Crystals of space group R3m that contain germanium: calculated lattice parameter a and band gap

Using Quantum ESPRESSO 7.5 at the rVV10 level, we calculated the lattice parameter a and band gap of 7 crystals of space group R3m that contain germanium. The results are tabulated below.

```
crystal      a (Å)  band gap (eV)
GeTe         4.272            0.6
GeSb2Te2Se2  4.230            0.3
SiGe         3.968            0.5
GePbTeC      3.958            0.0
Sc2GeSe4     3.860            0.0
Si7Ge2C5     3.072            0.0
Ge2C3        2.921            0.0
```

The lattice parameter a and the band gap broadly move together: crystals with a larger lattice parameter a mostly show a larger band gap. For GeSb2Te2Se2 and SiGe the pattern is reversed: GeSb2Te2Se2 has the larger lattice parameter a (4.230 Å vs 3.968 Å) but the smaller band gap (0.3 eV vs 0.5 eV).